This table gives calculated maximum gap near the Fermi level and maximum atomic spin moment for 12 point defects in crystals that contain nitrogen. The method is r2SCAN, and the calculations were done in VASP.

```
crystal	crystal structure	defect	max. gap near the Fermi level (eV)	max. spin moment of an atom (μB)
Al2GaN3	Cm	N vacancy (site 3 of 6), cell of 35 atoms	2.170	0.199
YSc3AlN5	Cm	N interstitial, cell of 51 atoms	0.226	0.208
Y2ScIn3N6	C2	5.56% C	1.028	0.267
Y2ScInN4	Cm	25% Ba	1.137	0.289
YSc2In2N5	Imm2	C-doped, cell of 30 atoms	0.524	0.330
BaSi6N8	Imm2	12.5% C	2.330	0.338
MgCN2	P6_3/mmc	Au-doped, cell of 72 atoms	2.061	0.420
Si3Ge3N8	C2	In-doped, cell of 28 atoms	2.394	0.458
Sc3AlGa2N6	Cm	Ga vacancy (site 1 of 2), cell of 35 atoms	1.419	0.535
Ga5InN6	Cm	Ga vacancy (site 4 of 5), cell of 23 atoms	0.258	0.566
LiGe2N3	Cmc2_1	Ge vacancy, cell of 35 atoms	1.837	1.084
Li2MnN2	P-3m1	6.25% C	0.643	2.967
```

The maximum gap near the Fermi level ranges from 0.226 eV for the N interstitial in YSc3AlN5 to 2.394 eV for In-doped Si3Ge3N8. Sorted by maximum atomic spin moment, the crystals show no orderly pattern in their maximum gaps near the Fermi level. Taken as a group, the 4 crystals that contain yttrium have a mean maximum gap near the Fermi level of 0.729 eV. The remaining crystals have a mean of 1.639 eV.